Ran 8 crystals of space group P-6m2 in GPAW with PBEsol. The table lists the resulting formation energy and density of states near the Fermi level. Mean atomic mass here is a formula value, not an output of the runs.

```
crystal    formation energy (eV/atom)  mean atomic mass (u)  DOS within 0.2 eV of the Fermi level (states/eV per atom)
Sc4HgPb                         -0.43                 97.94                                                       1.40
Zr4AlIn                         -0.34                 84.45                                                       1.00
Mn2AsP                          -0.35                 53.94                                                       0.80
ScNbN2Cl2                       -1.07                 39.46                                                       0.72
Mg7Al                            0.02                 24.64                                                       0.41
LiMg7                           -0.02                 22.13                                                       0.37
InAu2Bi                         -0.15                179.44                                                       0.34
Cd3AsP                           0.03                 88.63                                                       0.10
```

Largest value of density of states near the Fermi level is for Sc4HgPb (1.40 states/eV per atom). Smallest is for Cd3AsP (0.10 states/eV per atom). Trend: higher formation energy, lower density of states near the Fermi level. It holds for most rows, not all. Not all pairs follow. For Zr4AlIn, formation energy is -0.34 eV/atom and density of states near the Fermi level is 1.00 states/eV per atom. For ScNbN2Cl2, formation energy is -1.07 eV/atom and density of states near the Fermi level is 0.72 states/eV per atom. So the higher formation energy comes with the higher density of states near the Fermi level here.